Below are 14 crystals of space group Cm with their effective electron mass, mean nearest-neighbour distance, bulk modulus and longitudinal speed of sound, all computed at the r2SCAN level using VASP 6.6.1.

| crystal | electron mass (mₑ) | mean nearest-neighbour distance (Å) | bulk modulus (GPa) | longitudinal speed of sound (km/s) |
|---|---|---|---|---|
| GaAl3N4 | 0.285 | 1.89 | 208.52 | 9.690 |
| GaAlN2 | 0.256 | 1.90 | 204.47 | 8.779 |
| Ga3AlN4 | 0.220 | 1.92 | 201.04 | 8.087 |
| B3SbAsP | 0.291 | 2.03 | 135.23 | 7.779 |
| Al3SbAsP | 0.328 | 2.44 | 72.40 | 6.018 |
| AlIn2AsP2 | 0.105 | 2.45 | 71.07 | 5.240 |
| Ga3SbAsP | 0.063 | 2.43 | 69.54 | 5.051 |
| Al2GaCd3As3Se3 | 0.097 | 2.49 | 62.29 | 4.468 |
| AlGa3Sb4 | 0.054 | 2.66 | 54.06 | 4.385 |
| Mg4TeS3 | 0.284 | 2.49 | 52.39 | 5.373 |
| AlGa2InSb4 | 0.039 | 2.68 | 51.78 | 4.208 |
| Mg2TeS | 0.287 | 2.54 | 45.56 | 4.627 |
| Mg4Te3S | 0.286 | 2.63 | 41.17 | 4.181 |
| Ga4Te2Se3S | 0.382 | 2.41 | 27.35 | 3.368 |

Looking across the table, bulk modulus and longitudinal speed of sound mostly move together, a higher bulk modulus usually meaning a higher longitudinal speed of sound. Compare Ga3SbAsP and Mg4TeS3: Ga3SbAsP has the higher bulk modulus, 69.54 GPa against 52.39 GPa, yet its longitudinal speed of sound of 5.051 km/s is lower than the 5.373 km/s found for Mg4TeS3. Taken as a group, the 3 crystals that contain nitrogen have a mean bulk modulus of 204.68 GPa, while the others have one of 62.08 GPa. The series B3SbAsP 135.23 GPa, Al3SbAsP 72.40 GPa, Ga3SbAsP 69.54 GPa shows the bulk modulus going down at each step down the group.

These results say nothing about whether each crystal can be made, and some are known only on paper.